We report here the band gaps of 8 crystals of space group R3, as calculated at the LDA level in VASP 6.6.1. The geometries were taken from earlier relaxations performed with PBE. The column for mean atomic mass requires no calculation, since it is fixed by the formula of each crystal.

```
crystal    band gap (eV)  mean atomic mass (u)
Fe2RuSbO6          0.000                 43.05
Ca3SiGe5           0.000                 56.83
Zr6CN3             0.000                 60.14
FeRuBi2O6          0.000                 67.09
MnBiO3             0.268                 62.38
AlGa5P6            1.239                 46.79
Zr3Si3N8           2.330                 33.57
Al3GaO6            4.496                 24.67
```

Broadly speaking, the mean atomic mass and the band gap move in opposite directions: where the former is higher, the latter is usually smaller. This tendency is not without exceptions. MnBiO3 has a higher mean atomic mass than Fe2RuSbO6 (62.38 u against 43.05 u), yet its band gap is larger (0.268 eV against 0.000 eV).

Calculations with LDA usually give band gaps smaller than the measured ones, and the values here should be read with this in mind.